# Computed minimum optical phonon frequency and density of crystals of space group C2/m

For 10 crystals of space group C2/m I ran r2SCAN+D3(BJ) calculations in VASP. The table gives the resulting minimum optical phonon frequency and density.

| crystal | min. optical phonon at Γ (cm⁻¹) | density (g/cm³) |
|---|---|---|
| SiI3 | 20.4 | 4.03 |
| SiBr3 | 21.4 | 3.31 |
| SiCl3 | 29.0 | 1.97 |
| As2Te3 | 38.8 | 6.10 |
| GaTe | 40.9 | 5.39 |
| As2Se3 | 45.3 | 5.36 |
| H4C9N2O | 56.4 | 1.71 |
| HfTeSe | 57.3 | 7.57 |
| InSe | 62.2 | 5.99 |
| AlSe | 116.2 | 3.36 |

The minimum optical phonon frequency is highest for AlSe, with 116.2 cm⁻¹, and lowest for SiI3, with 20.4 cm⁻¹. I find no clear relation between the density and the minimum optical phonon frequency in this table. Compare SiBr3 and AlSe: density 3.31 g/cm³ and 3.36 g/cm³, nearly equal. Minimum optical phonon frequency 21.4 cm⁻¹ and 116.2 cm⁻¹, clearly apart.